Calculated maximum shift of a host atom and outward shift of the neighbours for point defects in crystals that contain boron

Listed here are 10 point defects in crystals that contain boron with their maximum shift of a host atom and outward shift of the neighbours, as calculated with PET-OMat-S in UPET.

```
crystal   crystal structure                                      defect  max. shift of a host atom (Å)  mean outward shift of neighbours (Å)
B2PN                  P-4m2                 P vacancy, cell of 31 atoms                          0.450                                -0.270
BAs                       –          B vacancy, sheet, cell of 31 atoms                          0.138                                -0.138
Fe2MoB4                Immm   B vacancy (9-fold site), cell of 34 atoms                          0.068                                -0.068
FeCoB2               Pmn2_1   B vacancy (site 1 of 2), cell of 31 atoms                          0.061                                -0.024
RuReB4                P-6m2                Re vacancy, cell of 23 atoms                          0.034                                -0.012
Co9Ge4B2              I-42m                 B vacancy, cell of 29 atoms                          0.037                                -0.006
RhB               NiAs type                Rh vacancy, cell of 31 atoms                          0.170                                 0.048
ZrTaB2                 R-3m         Zr-on-Ta antisite, cell of 28 atoms                          0.065                                 0.063
BaB6                  Pm-3m                 B vacancy, cell of 27 atoms                          0.146                                 0.081
Mg3B2O6                Pnnm  Mg vacancy (site 1 of 2), cell of 43 atoms                          0.181                                 0.150
```

Sorting the crystals by outward shift of the neighbours brings no clear order into their maximum shift of a host atom. Of the crystals listed, the Mg vacancy in Mg3B2O6 has the largest outward shift of the neighbours, 0.150 Å, and the P vacancy in B2PN the smallest, -0.270 Å.